Below are calculated values of distance to the site's neighbours, change in volume per atom and maximum gap near the Fermi level for 11 point defects in crystals that contain silicon. All calculations used PBEsol in GPAW.

```json
[
  {"crystal": "SiO2", "crystal structure": "P3_221", "defect": "5.56% F", "mean distance to neighbours (Å)": 2.0995, "change in volume (%)": 5.5, "max. gap near the Fermi level (eV)": 3.25},
  {"crystal": "Si3N4", "crystal structure": "Fd-3m", "defect": "3.12% C", "mean distance to neighbours (Å)": 1.8946, "change in volume (%)": 0.6, "max. gap near the Fermi level (eV)": 2.45},
  {"crystal": "SiC", "crystal structure": "wurtzite", "defect": "S-doped, cell of 36 atoms", "mean distance to neighbours (Å)": 2.2253, "change in volume (%)": 2.8, "max. gap near the Fermi level (eV)": 1.84},
  {"crystal": "Si5SnC6", "crystal structure": "Cm", "defect": "8.33% B", "mean distance to neighbours (Å)": 2.0088, "change in volume (%)": 1.5, "max. gap near the Fermi level (eV)": 1.56},
  {"crystal": "SiGe3C4", "crystal structure": "P-43m", "defect": "In-doped, cell of 32 atoms", "mean distance to neighbours (Å)": 2.1570, "change in volume (%)": 2.9, "max. gap near the Fermi level (eV)": 1.46},
  {"crystal": "SiGe2", "crystal structure": "I-4m2", "defect": "Bi-doped, cell of 30 atoms", "mean distance to neighbours (Å)": 2.7042, "change in volume (%)": 2.3, "max. gap near the Fermi level (eV)": 0.39},
  {"crystal": "Si5Ge", "crystal structure": "Pmma", "defect": "P-doped, cell of 48 atoms", "mean distance to neighbours (Å)": 2.3686, "change in volume (%)": -0.5, "max. gap near the Fermi level (eV)": 0.35},
  {"crystal": "SiGe", "crystal structure": "Imm2", "defect": "As-doped, +1.2% biaxial strain in the (110) plane, cell of 32 atoms", "mean distance to neighbours (Å)": 2.4469, "change in volume (%)": -0.3, "max. gap near the Fermi level (eV)": 0.28},
  {"crystal": "Si2Ge", "crystal structure": "Cm", "defect": "B-doped, cell of 24 atoms", "mean distance to neighbours (Å)": 2.1040, "change in volume (%)": -3.7, "max. gap near the Fermi level (eV)": 0.27},
  {"crystal": "Si", "crystal structure": "C2/m", "defect": "3.12% Ga", "mean distance to neighbours (Å)": 2.4312, "change in volume (%)": 0.5, "max. gap near the Fermi level (eV)": 0.26},
  {"crystal": "Si3Ge2", "crystal structure": "Imm2", "defect": "P-doped, cell of 30 atoms", "mean distance to neighbours (Å)": 2.3631, "change in volume (%)": -0.7, "max. gap near the Fermi level (eV)": 0.25}
]
```

SiO2 with 5.56% F has the largest maximum gap near the Fermi level in the table, 3.25 eV, and P-doped Si3Ge2 the smallest, 0.25 eV. Sorting by maximum gap near the Fermi level shows a tendency: a larger maximum gap near the Fermi level is usually paired with a larger change in volume per atom.

One exception is Si3N4 with 3.12% C against In-doped SiGe3C4: Si3N4 with 3.12% C has the larger maximum gap near the Fermi level (2.45 eV against 1.46 eV), yet its change in volume per atom is smaller (0.6 % against 2.9 %). Mean maximum gap near the Fermi level: 0.50 eV for the 6 crystals that contain germanium, 1.87 eV for the rest.